## Calculated mean nearest-neighbour distance and density of crystals that contain phosphorus

The table below lists the mean nearest-neighbour distance and density of 7 crystals that contain phosphorus. All values were calculated with r2SCAN+D3(BJ) in GPAW.

| crystal | mean nearest-neighbour distance (Å) | density (g/cm³) |
|---|---|---|
| CaZn2P2 (P-3m1) | 2.505 | 4.152 |
| InB5P3N3 (P3m1) | 1.762 | 4.174 |
| GaInBP3 (P3m1) | 2.202 | 4.211 |
| CuSbPCl (P3m1) | 2.537 | 4.999 |
| InB2As2P (P3m1) | 2.100 | 5.138 |
| GaTlAsP (Pmm2) | 2.467 | 6.389 |
| ReMoP2I2 (Pmc2_1) | 2.479 | 7.336 |

The density ranges from 4.152 g/cm³ for CaZn2P2 to 7.336 g/cm³ for ReMoP2I2. The mean nearest-neighbour distance does not follow the density in any evident way. The density hardly separates InB5P3N3 (4.174 g/cm³) from GaInBP3 (4.211 g/cm³). The mean nearest-neighbour distance does, with 1.762 Å against 2.202 Å. The 3 crystals that contain indium have a mean density of 4.508 g/cm³. For the others, the mean is 5.719 g/cm³.